**Table of maximum atomic spin moment and density of states near the Fermi level for crystals that contain europium**

We calculated the maximum atomic spin moment and density of states near the Fermi level of 7 crystals that contain europium with LDA, using FLEUR MaX-R8.1, and list them in the following table. Before the property calculations, each structure was relaxed with PBEsol. Unlike the calculated columns, the mean atomic mass comes from the formula.

```
crystal	structure	mean atomic mass (u)	max. spin moment of an atom (μB)	DOS within 0.2 eV of the Fermi level (states/eV per atom)
SrEuTi2O6	I-42m	43	6.52	1.0
EuAl4	I4/mmm	52	6.70	0.4
Eu2O3	P-3m1	70	6.09	1.9
EuRh2As2	I4/mmm	102	6.64	0.9
Eu2TeS	P4/mmm	116	6.75	2.0
EuMg2Bi2	P-3m1	124	6.82	0.7
EuAgSb	P6_3/mmc	127	6.75	1.7
```

Across the table, a larger maximum atomic spin moment and a higher mean atomic mass generally occur together. Compared with Eu2O3, SrEuTi2O6 has a larger maximum atomic spin moment (6.52 μB versus 6.09 μB) and yet a lower mean atomic mass (43 u versus 70 u). Eu2O3 sits at the bottom of the maximum atomic spin moment range with 6.09 μB, and EuMg2Bi2 at the top with 6.82 μB.